Worked example: formation energy and density of states near the Fermi level of crystals of space group P4/mmm

For this exercise we take 9 crystals of space group P4/mmm and tabulate their formation energy and density of states near the Fermi level, values that were calculated with PBE using CP2K. The mean atomic mass is simply obtained from the formula of each crystal, not from the calculations.

| crystal | formation energy (eV/atom) | mean atomic mass (u) | DOS within 0.2 eV of the Fermi level (states/eV per atom) |
|---|---|---|---|
| AlGa3 | 0.029 | 59.04 | 0.38 |
| TiWGe4 | -0.079 | 87.04 | 0.37 |
| Al4CuPd | -0.247 | 46.32 | 0.34 |
| GaTlSeS | -0.259 | 96.28 | 0.44 |
| Ti6PdPt | -0.395 | 73.59 | 1.48 |
| InPd5P | -0.520 | 96.84 | 0.16 |
| TaNbPt6 | -0.539 | 180.54 | 1.28 |
| Zr2CuPt | -0.574 | 110.27 | 0.95 |
| Cs2LiGaI6 | -1.149 | 110.39 | 0.28 |

The formation energy is highest for AlGa3, at 0.029 eV/atom, and lowest for Cs2LiGaI6, at -1.149 eV/atom. Broadly speaking, the crystals with a higher formation energy are those with a lower mean atomic mass, though the link is a tendency rather than a rule. AlGa3 and Al4CuPd go against this tendency. AlGa3 has the higher formation energy (0.029 eV/atom against -0.247 eV/atom), yet its mean atomic mass is higher: 59.04 u against 46.32 u.